Below are 8 point defects in crystals that contain sulfur. For each one the maximum atomic spin moment and maximum gap near the Fermi level were calculated with PBE+D3(BJ), using GPAW.

```
crystal   crystal structure                        defect  max. spin moment of an atom (μB)  max. gap near the Fermi level (eV)
BeGeS3                  R3m     B-doped, cell of 35 atoms                               0.1                                0.59
Se2S7                    P1                        25% As                               0.2                                0.71
WMoSeS3                  Cm  Mo vacancy, cell of 35 atoms                               0.0                                0.64
Mo2SeS3                P3m1     F-doped, cell of 24 atoms                               0.3                                0.25
Sb2SeSI2             P2_1/m                      12.5% Te                               0.3                                0.83
MoS2               P6_3/mmc    Bi-doped, cell of 24 atoms                               0.1                                0.54
ZrSnS4                 P3m1     P-doped, cell of 24 atoms                               0.2                                0.60
Sb2TeSeS                R3m    Si-doped, cell of 35 atoms                               0.2                                0.25
```

Compare the maximum gap near the Fermi level with the maximum atomic spin moment. No clear pattern appears.